Crystals of space group C2/m that contain nitrogen: density, density of states near the Fermi level and volume per atom

This memo covers 14 crystals of space group C2/m that contain nitrogen. For each, density, density of states near the Fermi level and volume per atom were calculated with PBE, using CP2K.

```
crystal    density (g/cm³)  DOS within 0.2 eV of the Fermi level (states/eV per atom)  volume per atom (Å³)
Ta4Nb2N3              13.1                                                       0.39                  13.4
Ta2Ru2CN3             12.1                                                       0.44                  10.6
TaNbN2                11.7                                                       0.19                  10.7
ZrHf3C2N2             11.5                                                       0.23                  12.2
Ta2V2CN3              11.0                                                       0.45                   9.8
Hf2V2CN3              10.2                                                       0.53                  10.4
HfTiN2                 9.8                                                       0.41                  10.7
Nb2Mo4N3               8.8                                                       0.64                  12.9
Zr4HfN5                8.4                                                       0.34                  12.1
HfTi3N4                7.7                                                       0.42                  10.1
ZrTiNb2N4              7.2                                                       0.34                  11.0
Zr5C2N3                7.0                                                       0.25                  12.5
Zr2Ti3N5               6.1                                                       0.42                  10.8
Ti5C2N3                5.2                                                       0.35                   9.8
```

The density ranges from 5.2 g/cm³ for Ti5C2N3 to 13.1 g/cm³ for Ta4Nb2N3. Knowing the density of a crystal in this table does not help predict its volume per atom. The density of a crystal equals its mean atomic mass over its volume per atom. In units of u and Å³, this ratio times 1.6605 is the density in g/cm³. The 4 crystals that contain tantalum have a mean density of 12.0 g/cm³. The others average 8.2 g/cm³.